In the table, 17 crystals of three elements are listed together with their elastic constant C44, minimum optical phonon frequency and density, obtained from r2SCAN calculations performed in VASP 6.6.1.

| crystal | C44 (GPa) | min. optical phonon at Γ (cm⁻¹) | density (g/cm³) |
|---|---|---|---|
| CsGeI3 (cubic perovskite) | 10 | -93.0 | 4.7 |
| CsSnCl3 (cubic perovskite) | 6 | -71.0 | 3.4 |
| CaMoO3 (cubic perovskite) | 45 | -43.9 | 5.0 |
| RbPbBr3 (cubic perovskite) | 4 | -30.6 | 4.3 |
| GaAgSe2 (I-42d) | 21 | 24.9 | 5.6 |
| MoPbO3 (cubic perovskite) | 36 | 32.2 | 9.1 |
| AlIn2Sb3 (P3m1) | 22 | 36.2 | 5.2 |
| CsHgCl3 (cubic perovskite) | 11 | 36.8 | 4.8 |
| Ba3SnO (Pm-3m) | 29 | 44.1 | 5.6 |
| CdGeAs2 (I-42d) | 42 | 46.6 | 5.5 |
| MgSiAs2 (I-42d) | 48 | 86.0 | 3.6 |
| K2PdCl4 (P4/mmm) | 8 | 88.8 | 2.7 |
| ScAlN2 (P4/mmm) | 218 | 146.4 | 4.1 |
| ScNiBi (half-Heusler) | 57 | 177.3 | 8.6 |
| ZrHfC2 (P4/mmm) | 178 | 179.1 | 9.6 |
| TiCo2Sn (Heusler) | 114 | 210.7 | 8.5 |
| AlGaCo2 (Heusler) | 148 | 242.6 | 7.9 |

A broad positive relation between minimum optical phonon frequency and elastic constant C44 is observed: a higher minimum optical phonon frequency mostly goes with a higher elastic constant C44. Compare K2PdCl4 and CaMoO3: the minimum optical phonon frequency is higher for K2PdCl4 (88.8 cm⁻¹ against -43.9 cm⁻¹), whereas the elastic constant C44 of K2PdCl4 is lower (8 GPa against 45 GPa). This does not follow the tendency. The lowest elastic constant C44 was calculated for RbPbBr3, 4 GPa, whereas ScAlN2 reaches the highest elastic constant C44 in the set, 218 GPa.

Negative frequencies in the table below stand for imaginary phonon modes. A structure with such modes is not stable in the form in which it was computed.